## Band gap and effective hole mass in crystals that contain calcium

The table below lists the band gap and effective hole mass of 11 crystals that contain calcium, all of which I calculated with r2SCAN in VASP.

```json
[
  {"crystal": "CaZn3F8", "structure": "Pm-3m", "band gap (eV)": 4.560, "hole mass (mₑ)": 2.1},
  {"crystal": "Ca3MgC4N8", "structure": "R-3m", "band gap (eV)": 3.998, "hole mass (mₑ)": 0.9},
  {"crystal": "BaCaWPbO6", "structure": "I-4", "band gap (eV)": 3.101, "hole mass (mₑ)": 1.5},
  {"crystal": "SrCa2Ti3O9", "structure": "Amm2", "band gap (eV)": 2.487, "hole mass (mₑ)": 1.2},
  {"crystal": "BaCaTiO4", "structure": "I4mm", "band gap (eV)": 2.213, "hole mass (mₑ)": 1.3},
  {"crystal": "CaAu2SiS4", "structure": "I222", "band gap (eV)": 1.530, "hole mass (mₑ)": 0.5},
  {"crystal": "BaSrCa2Sb2O", "structure": "I4mm", "band gap (eV)": 0.984, "hole mass (mₑ)": 0.3},
  {"crystal": "Ca2AuN", "structure": "R3m", "band gap (eV)": 0.903, "hole mass (mₑ)": 3.2},
  {"crystal": "Ca2ZnP2", "structure": "I4/mmm", "band gap (eV)": 0.622, "hole mass (mₑ)": 0.4},
  {"crystal": "SrCa2SbN", "structure": "P4/mmm", "band gap (eV)": 0.551, "hole mass (mₑ)": 0.2},
  {"crystal": "CaCdHg6S8", "structure": "P-42m", "band gap (eV)": 0.537, "hole mass (mₑ)": 0.2}
]
```

No crystal here exceeds the band gap of CaZn3F8, which is 4.560 eV, and none falls below that of CaCdHg6S8, which is 0.537 eV. A larger band gap mostly goes with a larger effective hole mass in this table. Ca3MgC4N8 has a larger band gap than Ca2AuN (3.998 eV against 0.903 eV), yet its effective hole mass is smaller: 0.9 mₑ against 3.2 mₑ.